### Bulk modulus, maximum zone-centre phonon frequency without LO shift and density of crystals of space group P-3m1 that contain bismuth

This table gives bulk modulus, maximum zone-centre phonon frequency without LO shift and density for 12 crystals of space group P-3m1 that contain bismuth. Calculations done in VASP at the PBEsol level.

```
crystal	bulk modulus (GPa)	max. phonon at Γ, no LO shift (cm⁻¹)	density (g/cm³)
Ca3Bi2	32.69	173	5.291
CaMg2Bi2	38.29	234	5.713
SrMg2Bi2	36.46	226	5.871
Mg3Bi2	40.32	231	5.918
BaCaLi2Bi2	32.98	350	5.944
BaMg2Bi2	35.38	225	6.024
Mg2CdBi2	41.23	202	6.822
GaCu2BiO4	115.00	690	7.144
SrCd2Bi2	37.50	118	7.678
GaAg2BiO4	109.70	626	7.949
GaAu2BiO4	117.57	644	10.583
NiPdBi2	106.23	204	11.798
```

For density, NiPdBi2 is at the top with 11.798 g/cm³ and Ca3Bi2 at the bottom with 5.291 g/cm³. Where the bulk modulus is higher, the density is mostly higher as well.

Not all pairs follow. For CaMg2Bi2, bulk modulus is 38.29 GPa and density is 5.713 g/cm³. For BaCaLi2Bi2, bulk modulus is 32.98 GPa and density is 5.944 g/cm³. So the higher bulk modulus comes with the lower density here. Group trend for density: GaCu2BiO4 7.144 g/cm³, GaAg2BiO4 7.949 g/cm³, GaAu2BiO4 10.583 g/cm³. It rises at every step. Mean density for the 3 crystals that contain calcium: 5.649 g/cm³. For the rest: 7.754 g/cm³.